**Electron affinity, ionisation energy and minimum direct gap of films with (11-20) faces**

This table covers 8 films with (11-20) faces and gives electron affinity, ionisation energy and minimum direct gap for each. The values come from vdW-DF-C09 calculations run in SIESTA 5.4.2. Before these calculations, each structure was relaxed with PBEsol.

<table>
<tr><th>crystal</th><th>crystal structure</th><th>film</th><th>electron affinity (eV)</th><th>ionisation energy (eV)</th><th>minimum direct gap (eV)</th></tr>
<tr><td>MgGeN2(11-20)</td><td>P3m1</td><td>12.8 Å</td><td>3.88</td><td>4.515</td><td>0.630</td></tr>
<tr><td>NaSnN(11-20)</td><td>P6_3mc</td><td>5.0 Å</td><td>1.89</td><td>2.706</td><td>0.991</td></tr>
<tr><td>CdSnP2(11-20)</td><td>R3m</td><td>4.2 Å</td><td>4.09</td><td>5.438</td><td>1.429</td></tr>
<tr><td>Pb5Te2Se2S(11-20)</td><td>R3m</td><td>4.4 Å</td><td>3.37</td><td>4.814</td><td>1.486</td></tr>
<tr><td>ScAlN2(11-20)</td><td>P3m1</td><td>5.0 Å</td><td>2.46</td><td>4.238</td><td>1.837</td></tr>
<tr><td>MgZn3O4(11-20)</td><td>P3m1</td><td>8.1 Å</td><td>4.08</td><td>5.923</td><td>1.847</td></tr>
<tr><td>Ga2PN(11-20)</td><td>P3m1</td><td>3.5 Å</td><td>3.15</td><td>5.368</td><td>2.215</td></tr>
<tr><td>MgZn4Se4S(11-20)</td><td>R3m</td><td>8.0 Å</td><td>3.59</td><td>6.007</td><td>2.421</td></tr>
</table>

At the top for minimum direct gap stands MgZn4Se4S(11-20), with 2.421 eV. At the bottom stands MgGeN2(11-20), with 0.630 eV. Sort the rows by minimum direct gap, and the ionisation energy mostly rises along with it. ScAlN2(11-20) and CdSnP2(11-20) go against this. ScAlN2(11-20) has the larger minimum direct gap (1.837 eV against 1.429 eV) but the lower ionisation energy (4.238 eV against 5.438 eV).